# Calculated density, volume per atom and minimum direct gap across crystals that contain carbon

Here are 15 crystals that contain carbon with their density, volume per atom and minimum direct gap. None of these numbers were measured. They come from rev-vdW-DF2 calculations run in CP2K 2026.2.

<table>
<tr><th>crystal</th><th>density (g/cm³)</th><th>volume per atom (Å³)</th><th>minimum direct gap (eV)</th></tr>
<tr><td>TiC (zinc blende)</td><td>3.791</td><td>13.1</td><td>0.4</td></tr>
<tr><td>SnC (zinc blende)</td><td>6.500</td><td>16.7</td><td>1.1</td></tr>
<tr><td>SnC (wurtzite)</td><td>6.494</td><td>16.7</td><td>1.2</td></tr>
<tr><td>HfSiC2 (P3m1)</td><td>7.284</td><td>13.1</td><td>1.2</td></tr>
<tr><td>SiGe3C4 (P3m1)</td><td>3.674</td><td>16.6</td><td>1.4</td></tr>
<tr><td>Te2C (Pa-3)</td><td>4.049</td><td>36.5</td><td>1.4</td></tr>
<tr><td>AuCSN (R3m)</td><td>5.023</td><td>21.1</td><td>1.5</td></tr>
<tr><td>SiC3 (P-4m2)</td><td>3.303</td><td>8.1</td><td>2.0</td></tr>
<tr><td>GeSiC2 (R3m)</td><td>4.368</td><td>11.9</td><td>2.1</td></tr>
<tr><td>CuCSN (R3m)</td><td>2.939</td><td>17.2</td><td>2.3</td></tr>
<tr><td>AgCSN (R3m)</td><td>3.051</td><td>22.6</td><td>2.5</td></tr>
<tr><td>SrCN2 (R-3m)</td><td>3.043</td><td>17.4</td><td>3.9</td></tr>
<tr><td>Li2CO3 (C2/c)</td><td>2.051</td><td>10.0</td><td>5.1</td></tr>
<tr><td>CaMgC2O6 (R-3)</td><td>2.805</td><td>10.9</td><td>5.4</td></tr>
<tr><td>MgCO3 (R-3c)</td><td>2.905</td><td>9.6</td><td>5.5</td></tr>
</table>

The density ranges from 2.051 g/cm³ for Li2CO3 up to 7.284 g/cm³ for HfSiC2. As a rule, the minimum direct gap goes down as the density goes up. It is a tendency, not a law.

Not every crystal fits. AuCSN has a higher density than TiC, 5.023 g/cm³ against 3.791 g/cm³. Yet its minimum direct gap is larger, 1.5 eV against 0.4 eV. A further case involves GeSiC2 and SiGe3C4. With a density of 4.368 g/cm³, GeSiC2 is ahead of SiGe3C4, which has 3.674 g/cm³. But the minimum direct gap of GeSiC2 comes to 2.1 eV, and that of SiGe3C4 to 1.4 eV. So the minimum direct gap of GeSiC2 is larger.